## Calculated formation energy, lattice parameter a and band gap on the k-point mesh of crystals of space group Imma

The following formation energy, lattice parameter a and band gap on the k-point mesh of 13 crystals of space group Imma come from calculations I ran in VASP with PBE+U. Gaps under 0.1 eV are given as zero.

```
crystal    formation energy (eV/atom)  a (Å)  gap on the k-point mesh (eV)
InCoAg2F7                      −2.126   7.62                          1.10
K2MgCrF7                       −3.336   7.56                          4.03
Na2VMnF7                       −3.092   7.53                          1.87
Mn3TlF7                        −2.752   7.41                          2.86
CsAlFeF6                       −3.344   7.25                          4.09
KZnCrF6                        −2.937   7.25                          3.25
NaCaNi2F7                      −2.993   7.24                          5.36
NaNi3F7                        −2.400   7.01                          3.90
MnCrCuO4                       −1.783   6.03                          0.14
CrCoAgO4                       −1.238   5.95                          0.00
LiNiRhO4                       −1.450   5.87                          0.00
LiHfCoO4                       −2.637   5.85                          1.97
VAlFeO4                        −2.586   5.82                          1.57
```

The formation energy ranges from −3.344 eV/atom for CsAlFeF6 to −1.238 eV/atom for CrCoAgO4. Where the formation energy is higher, the band gap on the k-point mesh tends to be smaller. NaNi3F7 and Na2VMnF7 go against this: NaNi3F7 has the higher formation energy of the two (−2.400 eV/atom against −3.092 eV/atom), yet its band gap on the k-point mesh is larger (3.90 eV against 1.87 eV). Mean formation energy: −2.873 eV/atom for the 8 crystals that contain fluorine, −1.939 eV/atom for the rest.